Crystals that contain hafnium: maximum atomic spin moments from calculations

For 13 crystals that contain hafnium we calculated the maximum atomic spin moments with r2SCAN in VASP 6.6.1, and the table collects the results. These calculations use structures that were relaxed with a different method, PBEsol. The mean atomic mass is just the formula's atomic masses averaged, so it is not an output of the calculations.

```
crystal              max. spin moment of an atom (μB)  mean atomic mass (u)
HfCu (CsCl type)                                 0.00                   121
Hf2MoC3 (P6_3mc)                                 0.71                    81
HfCrWN3 (P3m1)                                   2.48                    76
EuHfCl2O2 (P4mm)                                 6.46                    72
Hf3VO8 (P-4m2)                                   1.11                    60
HfMn3Fe3Si4Ge2 (P1)                              2.37                    59
ZrHfVS6 (P3m1)                                   1.84                    57
BaHfFe2O6 (P4/mmm)                               2.69                    52
Sr3HfVO7 (I4mm)                                  0.97                    50
HfVO4 (P-42_1m)                                  1.08                    49
Hf2TiVO8 (C222)                                  1.00                    49
ZrHfVO6 (P3m1)                                   1.12                    46
HfTi2MnO6 (R3)                                   4.44                    43
```

If you look for a relation between the mean atomic mass and the maximum atomic spin moment here, you won't find a clear one. The maximum atomic spin moment is largest for EuHfCl2O2 (6.46 μB) and smallest for HfCu (0.00 μB).

These results say nothing about whether every crystal here can be made. Some are known only on paper.